## Results for point defects in crystals that contain germanium: distance to the site's neighbours, substitution energy and change in volume per atom

The table below lists the distance to the site's neighbours, substitution energy and change in volume per atom of 11 point defects in crystals that contain germanium, all calculated with PET-OMat-S in UPET.

| crystal | crystal structure | defect | mean distance to neighbours (Å) | substitution energy (eV) | change in volume (%) |
|---|---|---|---|---|---|
| Si4GeC3 | P-43m | P-doped, cell of 32 atoms | 2.18 | -2.0 | -1.472 |
| Si3GeC2 | Pm | P-doped, cell of 24 atoms | 2.25 | -0.8 | -1.038 |
| Ge9Sn | R3m | Si-doped, cell of 30 atoms | 2.47 | 0.1 | -0.670 |
| TiPtGe | half-Heusler | Ir-doped, cell of 24 atoms | 2.56 | 0.3 | 0.032 |
| MoGe2 | I4/mmm | W-doped, cell of 27 atoms | 2.73 | 0.6 | 0.049 |
| Ni8Ge | I4/mmm | Fe-doped, cell of 27 atoms | 2.49 | -0.2 | 0.389 |
| ZnCu2GeS4 | Pmn2_1 | As-doped, cell of 32 atoms | 2.38 | 1.3 | 1.155 |
| Si9GeC2 | Pm | P-doped, cell of 24 atoms | 2.10 | 0.7 | 1.665 |
| WSiGe | P4/mmm | Sn-doped, cell of 24 atoms | 2.77 | 1.2 | 2.041 |
| Si6Ge5C | Cm | Sn-doped, cell of 36 atoms | 2.58 | 0.5 | 2.232 |
| Si5GeN8 | I-4 | Ga-doped, cell of 28 atoms | 1.92 | 2.7 | 2.371 |

The substitution energy is highest for Ga-doped Si5GeN8 (2.7 eV) and lowest for P-doped Si4GeC3 (-2.0 eV). A larger change in volume per atom and a higher substitution energy tend to go together in these crystals, even if not every crystal fits the pattern. Sn-doped Si6Ge5C and As-doped ZnCu2GeS4 are an example that does not fit. Although the change in volume per atom of Sn-doped Si6Ge5C is larger (2.232 %, versus 1.155 % for As-doped ZnCu2GeS4), its substitution energy is lower (0.5 eV, versus 1.3 eV). The 4 crystals that contain carbon have a mean substitution energy of -0.4 eV, while the rest average 0.9 eV.